Listed here are 12 films that contain tin with their ionisation energy, surface energy and minimum direct gap. These are calculated values, obtained with r2SCAN in GPAW, not measurements.

```
crystal           crystal structure    film  ionisation energy (eV)  surface energy (J/m²)  minimum direct gap (eV)
SnPbTe2(110)                 P4/mmm   6.4 Å                    4.30                    0.1                     1.02
GeSnO4(001)                  I4_1/a   5.4 Å                    8.11                    0.8                     2.09
Ge3Sn2C(11-20)                 P3m1   3.9 Å                    4.72                    0.6                     0.72
Rb2SnBr6(111)                 Fm-3m  12.3 Å                    6.65                    0.1                     1.93
SnS2(001)                     Fd-3m   5.2 Å                    6.16                    0.4                     1.68
Sn2TeSe(11-20)                 R-3m   8.7 Å                    4.71                    0.2                     0.93
CdSnPbTe3(11-20)               P3m1   8.8 Å                    4.85                    0.2                     1.10
PtSnSe(001)                   P2_13  12.7 Å                    5.20                    0.9                     0.70
ZrSnS4(110)                    Imma   7.7 Å                    6.43                    0.4                     1.18
HfSnO4(100)                    Cmmm   6.8 Å                    8.00                    1.0                     2.43
Zn2SnO4(010)                   Pbam  14.6 Å                    6.37                    0.6                     1.96
SnO2(100)                    rutile   7.3 Å                    8.31                    1.5                     2.35
```

The minimum direct gap ranges from 0.70 eV for PtSnSe(001) to 2.43 eV for HfSnO4(100). As a rule, crystals with a higher ionisation energy also have a larger minimum direct gap, though the tendency is not strict. Compare PtSnSe(001) with SnPbTe2(110): the ionisation energy of PtSnSe(001) is higher (5.20 eV against 4.30 eV), while its minimum direct gap is smaller (0.70 eV against 1.02 eV). This runs against the tendency. A mean minimum direct gap of 2.21 eV is found for the 4 crystals that contain oxygen, against 1.16 eV for all other crystals in the table.